We ran PBE in GPAW 26.7.0 on 8 point defects in crystals that contain nitrogen. What came out is the distance to the site's neighbours, density of states near the Fermi level and change in volume per atom you see in the table.

| crystal | crystal structure | defect | mean distance to neighbours (Å) | DOS within 0.4 eV of the Fermi level (states/eV per atom) | change in volume (%) |
|---|---|---|---|---|---|
| TaNbN2 | P-6m2 | 25% V | 2.1736 | 0.219 | -2.2 |
| Zr2HfN3 | P-3m1 | 16.7% C | 2.2913 | 0.298 | 1.5 |
| TaMoN2 | P-3m1 | 12.5% P | 2.3644 | 0.429 | 6.7 |
| NbMoN2 | P3m1 | 6.25% Se | 2.4186 | 0.355 | 4.3 |
| HfN | rock salt | 12.5% S | 2.4812 | 0.278 | 6.2 |
| ZrHf2Ti3N6 | P2/m | 16.7% S | 2.4977 | 0.468 | 8.5 |
| WMoN2 | P6_3/mmc | 25% Sn | 2.6871 | 0.411 | 7.8 |
| Hf3CN2 | P-3m1 | 16.7% Pb | 2.8852 | 0.190 | 11.6 |

Which crystal has the largest distance to the site's neighbours? That's Hf3CN2 with 16.7% Pb, at 2.8852 Å. The smallest belongs to TaNbN2 with 25% V, at 2.1736 Å. Now compare the distance to the site's neighbours with the change in volume per atom. A larger distance to the site's neighbours mostly comes with a larger change in volume per atom. The trend isn't perfect. Compare NbMoN2 with 6.25% Se with TaMoN2 with 12.5% P. Distance to the site's neighbours: 2.4186 Å and 2.3644 Å. Change in volume per atom: 4.3 % and 6.7 %. So NbMoN2 with 6.25% Se has the larger distance to the site's neighbours, but its change in volume per atom is smaller.